# Values of density of states near the Fermi level and distance to the site's neighbours for point defects in crystals that contain cadmium

For 10 point defects in crystals that contain cadmium, the table gives the density of states near the Fermi level and distance to the site's neighbours, all calculated in VASP 6.6.1 at the PBE level.

```json
[
  {"crystal": "CdFeO2", "crystal structure": "R-3m", "defect": "12.5% N", "DOS within 0.4 eV of the Fermi level (states/eV per atom)": 0.57, "mean distance to neighbours (Å)": 2.21},
  {"crystal": "CdSnP2", "crystal structure": "R3m", "defect": "Sb-doped, cell of 28 atoms", "DOS within 0.4 eV of the Fermi level (states/eV per atom)": 0.21, "mean distance to neighbours (Å)": 2.67},
  {"crystal": "CdPd5Se", "crystal structure": "P4/mmm", "defect": "Co-doped, cell of 28 atoms", "DOS within 0.4 eV of the Fermi level (states/eV per atom)": 0.57, "mean distance to neighbours (Å)": 2.79},
  {"crystal": "Ti4AlCdC2", "crystal structure": "P-6m2", "defect": "Zn-doped, cell of 32 atoms", "DOS within 0.4 eV of the Fermi level (states/eV per atom)": 0.59, "mean distance to neighbours (Å)": 2.99},
  {"crystal": "LiCd", "crystal structure": "WC type", "defect": "Ga-doped, cell of 36 atoms", "DOS within 0.4 eV of the Fermi level (states/eV per atom)": 0.39, "mean distance to neighbours (Å)": 3.00},
  {"crystal": "ScCd3", "crystal structure": "P6_3/mmc", "defect": "Ta-doped, cell of 24 atoms", "DOS within 0.4 eV of the Fermi level (states/eV per atom)": 0.58, "mean distance to neighbours (Å)": 3.08},
  {"crystal": "CaZnCd", "crystal structure": "Ima2", "defect": "12.5% Au", "DOS within 0.4 eV of the Fermi level (states/eV per atom)": 0.57, "mean distance to neighbours (Å)": 3.09},
  {"crystal": "Mg2CdAs2", "crystal structure": "P-4m2", "defect": "25% Ag", "DOS within 0.4 eV of the Fermi level (states/eV per atom)": 0.23, "mean distance to neighbours (Å)": 3.11},
  {"crystal": "Cd", "crystal structure": "hcp", "defect": "6.25% Ag, +2% biaxial strain in the (0001) plane", "DOS within 0.4 eV of the Fermi level (states/eV per atom)": 0.33, "mean distance to neighbours (Å)": 3.13},
  {"crystal": "Zr4AlCdC2", "crystal structure": "P-6m2", "defect": "Sn-doped, −0.75% biaxial strain in the (0001) plane, cell of 32 atoms", "DOS within 0.4 eV of the Fermi level (states/eV per atom)": 0.52, "mean distance to neighbours (Å)": 3.19}
]
```

Knowing the distance to the site's neighbours of a crystal here doesn't tell you much about its density of states near the Fermi level. At 3.19 Å, the distance to the site's neighbours of Sn-doped Zr4AlCdC2 is the largest distance to the site's neighbours here. The smallest distance to the site's neighbours is that of CdFeO2 with 12.5% N, at 2.21 Å.